The mean nearest-neighbour distance, Fermi velocity and formation energy of 7 crystals that contain palladium were obtained from vdW-DF-cx calculations performed with VASP 6.6.1 and are collected in the table.

<table>
<tr><th>crystal</th><th>structure</th><th>mean nearest-neighbour distance (Å)</th><th>mean Fermi velocity (×10⁵ m/s)</th><th>formation energy (eV/atom)</th></tr>
<tr><td>FeCoNiPd</td><td>Pmmm</td><td>2.53</td><td>3.537</td><td>-0.0076</td></tr>
<tr><td>CuPd</td><td>R-3m</td><td>2.62</td><td>6.286</td><td>-0.0851</td></tr>
<tr><td>FePd</td><td>P4/mmm</td><td>2.65</td><td>4.588</td><td>-0.0291</td></tr>
<tr><td>NiPdPtRu</td><td>Pmmm</td><td>2.67</td><td>2.946</td><td>0.1348</td></tr>
<tr><td>Pd2BiAs</td><td>P-6m2</td><td>2.69</td><td>8.185</td><td>-0.2366</td></tr>
<tr><td>Pd2SnBi</td><td>P-6m2</td><td>2.76</td><td>7.745</td><td>-0.4083</td></tr>
<tr><td>Pd2BiSb</td><td>P-6m2</td><td>2.78</td><td>8.444</td><td>-0.3531</td></tr>
</table>

A tendency is observed for the formation energy to be lower where the mean nearest-neighbour distance is larger. A departure from this tendency is seen for NiPdPtRu and CuPd. Although the mean nearest-neighbour distance of NiPdPtRu (2.67 Å) is larger than that of CuPd (2.62 Å), its formation energy is higher, at 0.1348 eV/atom against -0.0851 eV/atom.